r2SCAN calculations in the unnamed plane-wave code gave the volume per atom, density and band gap listed here for 13 crystals of space group P2_1/c. The column of mean atomic mass is taken from the formula alone.

| crystal | mean atomic mass (u) | volume per atom (Å³) | density (g/cm³) | band gap (eV) |
|---|---|---|---|---|
| Ag2Te | 114 | 23.058 | 8.242 | 0.000 |
| Ca2GeO4 | 31 | 14.248 | 3.609 | 4.692 |
| RbCOF3 | 28 | 15.486 | 3.046 | 7.166 |
| LiNbO3 | 30 | 12.000 | 4.092 | 3.834 |
| MoO3 | 36 | 13.403 | 4.458 | 1.957 |
| CuP2 | 42 | 15.974 | 4.348 | 1.011 |
| IrSnSe | 130 | 20.371 | 10.594 | 0.554 |
| Ca2SiO4 | 25 | 13.458 | 3.036 | 5.462 |
| NbRuO4 | 43 | 10.921 | 6.537 | 0.000 |
| LiAgF4 | 32 | 12.891 | 4.096 | 2.020 |
| Ca2SnO4 | 38 | 15.181 | 4.108 | 3.163 |
| HfGeO4 | 53 | 10.863 | 8.028 | 3.326 |
| LiTaO3 | 47 | 12.030 | 6.512 | 4.519 |

In this table, band gap and volume per atom show no clear relation. Of all entries, Ag2Te has the largest volume per atom, at 23.058 Å³, while HfGeO4 has the smallest, at 10.863 Å³. Down one group (Ca2SiO4 13.458 Å³, Ca2GeO4 14.248 Å³, Ca2SnO4 15.181 Å³), the volume per atom increases at every step. For the 9 crystals that contain oxygen, the volume per atom averages 13.066 Å³. For the others it averages 18.073 Å³.